Calculated minimum direct gap and effective hole mass of crystals that contain selenium

Listed are 8 crystals that contain selenium with their minimum direct gap and effective hole mass, all computed at the PBE+D3(BJ) level in CP2K 2026.2. The crystal structures were relaxed beforehand with PBE.

```
crystal           minimum direct gap (eV)  hole mass (mₑ)
Zn6SeS5 (P3m1)                        1.5           0.411
CaIn2Se4 (I-42m)                      1.1           1.444
Ga2Tl2SeS3 (Pm)                       1.1           1.496
GaIn2BiSe6 (R3)                       0.9           0.565
Cd6SeS5 (P3m1)                        0.7           0.353
Sr3SiSe (P3m1)                        0.6           0.520
Cd4SeS3 (R3m)                         0.6           0.306
Zn5Te2Se2S (R3m)                      0.4           0.187
```

Zn6SeS5 has the largest minimum direct gap in the table (1.5 eV), Zn5Te2Se2S the smallest minimum direct gap (0.4 eV). Crystals with a larger minimum direct gap mostly have a larger effective hole mass. Against this, Zn6SeS5 has a larger minimum direct gap than GaIn2BiSe6 (1.5 eV against 0.9 eV) but a smaller effective hole mass (0.411 mₑ against 0.565 mₑ).